Here are 7 crystals that contain bismuth, each with its maximum zone-centre phonon frequency without LO shift and Poisson's ratio as calculated by PBE+D3. The calculations were run in CP2K 2026.2.

| crystal | structure | max. phonon at Γ, no LO shift (cm⁻¹) | Poisson's ratio |
|---|---|---|---|
| Lu2BiAs | R-3m | 165.4 | 0.239 |
| LuBiO3 | P3m1 | 470.3 | 0.407 |
| BiSb3S6 | R3m | 277.9 | 0.224 |
| AlInBiAs | Pmm2 | 308.9 | 0.291 |
| Ca4BiAs | I4mm | 231.6 | 0.190 |
| Zn3Bi2S2Cl8 | C2/m | 389.7 | 0.315 |
| Cd3Bi2S2Cl8 | C2/m | 340.5 | 0.328 |

No crystal here exceeds LuBiO3 in maximum zone-centre phonon frequency without LO shift, which reaches 470.3 cm⁻¹, and none falls below Lu2BiAs, at 165.4 cm⁻¹. There is a general tendency in the table for a higher maximum zone-centre phonon frequency without LO shift to go along with a higher Poisson's ratio. Compare BiSb3S6 and Lu2BiAs: the maximum zone-centre phonon frequency without LO shift is higher for BiSb3S6 (277.9 cm⁻¹, against 165.4 cm⁻¹), while the Poisson's ratio is lower (0.224, against 0.239).